I ran HSE06 calculations in the unnamed plane-wave code for 8 crystals of space group Immm, and the table gives the resulting minimum direct gaps. All structures had been relaxed with PBE first, and the calculations here were done on those. The mean atomic mass was not a result of the calculations but followed from the formula.

<table>
<tr><th>crystal</th><th>minimum direct gap (eV)</th><th>mean atomic mass (u)</th></tr>
<tr><td>Lu2YN3</td><td>1.6</td><td>80.1</td></tr>
<tr><td>Rb2NiTe2</td><td>2.2</td><td>97.0</td></tr>
<tr><td>TiGe3O8</td><td>3.4</td><td>32.8</td></tr>
<tr><td>YAl2N3</td><td>3.1</td><td>30.8</td></tr>
<tr><td>Mg2ZnO3</td><td>5.0</td><td>27.0</td></tr>
<tr><td>YSc2N3</td><td>1.6</td><td>36.8</td></tr>
<tr><td>TiSi3O8</td><td>3.6</td><td>21.7</td></tr>
<tr><td>TiSn3O8</td><td>3.4</td><td>44.3</td></tr>
</table>

There was a general tendency for a higher mean atomic mass to go with a smaller minimum direct gap. Rb2NiTe2 and YSc2N3 did not fit this. The mean atomic mass of Rb2NiTe2 was higher (97.0 u against 36.8 u), but its minimum direct gap was larger, 2.2 eV against 1.6 eV. The 4 crystals that contain oxygen had a mean minimum direct gap of 3.9 eV, against 2.1 eV for the rest.